### Computed gap between filled and empty levels and defect formation energy for point defects in crystals that contain gallium

Here are the gap between filled and empty levels and defect formation energy of 15 point defects in crystals that contain gallium. None of these values is taken from experiment: each comes from my own PBE+D3(BJ) calculation in SIESTA 5.4.2.

```
crystal      crystal structure                                                                              defect  gap between filled and empty levels (eV)  defect formation energy (eV)
GaInTe2                  P-6m2                                  Ga-on-Te antisite (next to 3 In), cell of 32 atoms                                      0.00                           1.9
Ga2TeS2                 I4_1md                                                   Li interstitial, cell of 31 atoms                                      0.00                          -0.3
Ga4Se3S                   P3m1                                                  Se-on-S antisite, cell of 32 atoms                                      0.97                           0.3
GaInAsP                    R3m                                                        Ga vacancy, cell of 27 atoms                                      0.00                           2.3
Ga2In2TeSe3               P3m1                                In vacancy (next to 1 Ga and 3 Te), cell of 31 atoms                                      0.00                           1.0
GaInS2                  P6_3mc       Ga-on-In antisite, +1.5% biaxial strain in the (0001) plane, cell of 32 atoms                                      0.79                          -0.3
GaSe                       R3m                                          Ga vacancy (site 1 of 2), cell of 27 atoms                                      0.00                           2.4
Ga2In2Se3S                P3m1                          Ga-on-In antisite (next to 1 Ga and 3 S), cell of 32 atoms                                      0.65                          -0.2
Ga8Te3Se3S2               P3m1                                          Se vacancy (site 2 of 3), cell of 47 atoms                                      0.26                           3.1
GaIn3Te2Se2               P3m1                                   Te-on-Se antisite (site 2 of 2), cell of 32 atoms                                      0.15                           0.5
Ga3InTe2Se2               P3m1                         In-on-Ga antisite (next to 1 Ga and 3 Te), cell of 32 atoms                                      0.09                           0.3
Ga8TeSe7                  P3m1                                          Se vacancy (site 1 of 7), cell of 47 atoms                                      0.15                           2.9
Ga4Te3S                   P3m1  Ga vacancy (site 1 of 4), −2% biaxial strain in the (0001) plane, cell of 31 atoms                                      0.00                           1.7
Ga2SeS                     R3m                                                         S vacancy, cell of 51 atoms                                      0.75                           3.2
Ga2TeSe                     Cm                                          Te vacancy (site 2 of 3), cell of 35 atoms                                      0.61                           2.2
```

Sorting the crystals by defect formation energy does not bring their gap between filled and empty levels into any recognisable order. I average the gap between filled and empty levels separately: 0.14 eV for the 9 crystals that contain tellurium, and 0.53 eV for the rest. I treat the defects as neutral and take the pure elements as the source and sink of exchanged atoms.